This table gives calculated volume per atom and density for 12 crystals of space group P-3m1. The method is r2SCAN, and the program is the unnamed code. Unlike the other columns, the mean atomic mass comes from the chemical formula, not from the calculations.

| crystal | volume per atom (Å³) | density (g/cm³) | mean atomic mass (u) |
|---|---|---|---|
| Cs2V2I3Br3 | 37.11 | 4.421 | 99 |
| Rb2PdC2 | 26.46 | 3.783 | 60 |
| LaAl2Ge2 | 22.50 | 4.990 | 68 |
| CaZn2P2 | 19.00 | 4.068 | 47 |
| Ba2CaPb3O9 | 15.45 | 7.740 | 72 |
| W2MoO9 | 13.65 | 6.158 | 51 |
| In2O3 | 12.35 | 7.466 | 56 |
| Hf3CN2 | 11.91 | 13.370 | 96 |
| Hf3Mo3C2N4 | 11.40 | 10.962 | 75 |
| HfTa5C6 | 11.31 | 14.140 | 96 |
| Nb4CN3 | 11.06 | 7.991 | 53 |
| HfMoN2 | 10.91 | 11.509 | 76 |

The volume per atom and the density tend to move in opposite directions: a larger volume per atom usually comes with a lower density. Compare Hf3CN2 with Nb4CN3: a larger volume per atom for Hf3CN2 (11.91 Å³ against 11.06 Å³) comes with a higher density (13.370 g/cm³ against 7.991 g/cm³). Why is Hf3CN2 the denser crystal despite its larger volume per atom? Its atoms are heavier on average, 96 u compared with 53 u for Nb4CN3. Since density is mean atomic mass divided by volume per atom, this accounts for the difference. A mean volume per atom of 11.32 Å³ holds for the 4 crystals that contain nitrogen, against 19.73 Å³ for the rest. Of all entries, Cs2V2I3Br3 shows the largest volume per atom and HfMoN2 the smallest volume per atom.